The following data cover 17 crystals that contain aluminium. For each, the table gives the maximum zone-centre phonon frequency without LO shift and volume per atom, calculated with PET-MAD-S 1.6 in UPET.

```
crystal	structure	max. phonon at Γ, no LO shift (cm⁻¹)	volume per atom (Å³)
AlInCdTe4	I-4	317.03	34.30
Al3Ga2Sb5	I-4m2	331.20	29.30
ZnAlInTe2S2	C2	424.83	27.69
Al3In2As2P3	R3m	459.96	23.51
Al5As4P	Cm	414.90	22.43
Sc3AlC	Pm-3m	494.21	18.22
Al7Tl	R-3m	351.88	17.95
HfTaAl4	F-43m	543.01	16.15
Al2PN	Pmc2_1	658.72	14.80
Al3Mo	I4/mmm	395.72	14.78
Al4Ga4SbN7	Pm	780.44	12.97
Al2W4CN	P-3m1	704.96	12.81
YAl2GaN4	P3m1	818.68	12.44
ZrHfAl4C5	R3m	844.27	11.92
AlIn3N4	Cmmm	645.52	11.55
YScAlN3	P3m1	705.80	11.36
Al2BN3	I-4m2	1015.12	8.81
```

Of the crystals listed, Al2BN3 has the highest maximum zone-centre phonon frequency without LO shift, at 1015.12 cm⁻¹, and AlInCdTe4 has the lowest maximum zone-centre phonon frequency without LO shift, at 317.03 cm⁻¹. Broadly, the maximum zone-centre phonon frequency without LO shift moves against the volume per atom: a larger volume per atom mostly goes with a lower maximum zone-centre phonon frequency without LO shift.

One exception is Sc3AlC. Its volume per atom is larger than that of Al3Mo (18.22 Å³ against 14.78 Å³), yet its maximum zone-centre phonon frequency without LO shift is higher (494.21 cm⁻¹ against 395.72 cm⁻¹). A mean maximum zone-centre phonon frequency without LO shift of 761.32 cm⁻¹ is found for the 7 crystals that contain nitrogen, against 457.70 cm⁻¹ for all other crystals in the table.